Using PET-OMat-S in UPET, we calculated the mean nearest-neighbour distance and lattice parameter c of 21 crystals of the NiAs type, which the table below summarizes.

| crystal | mean nearest-neighbour distance (Å) | c (Å) |
|---|---|---|
| SiC | 2.0397 | 4.76 |
| ZnIr | 2.5524 | 4.91 |
| FeAs | 2.4396 | 4.94 |
| CoS | 2.3247 | 5.18 |
| CoSe | 2.4611 | 5.19 |
| CoTe | 2.6127 | 5.33 |
| RhGe | 2.5332 | 5.58 |
| CrAs | 2.5459 | 5.68 |
| PdSb | 2.7778 | 5.72 |
| PdSe | 2.6589 | 5.87 |
| BeTe | 2.6955 | 6.06 |
| MgSe | 2.7578 | 6.46 |
| HfSi | 2.7241 | 6.69 |
| GaSe | 2.7889 | 6.71 |
| HfGe | 2.7614 | 6.71 |
| SiSn | 2.8595 | 6.83 |
| YS | 2.7952 | 6.88 |
| GeSn | 2.9400 | 7.02 |
| PbSe | 3.1275 | 7.56 |
| LuTe | 3.0402 | 7.85 |
| SbSe | 3.0081 | 8.17 |

Of the crystals in the table, PbSe has the largest mean nearest-neighbour distance (3.1275 Å) and SiC the smallest mean nearest-neighbour distance (2.0397 Å). Where the mean nearest-neighbour distance is larger, the lattice parameter c is usually larger too. ZnIr departs from this trend. Its mean nearest-neighbour distance is larger than that of CoSe (2.5524 Å against 2.4611 Å), yet its lattice parameter c is smaller (4.91 Å against 5.19 Å). Going down the group (CoS 2.3247 Å, CoSe 2.4611 Å, CoTe 2.6127 Å), the mean nearest-neighbour distance increases at every step.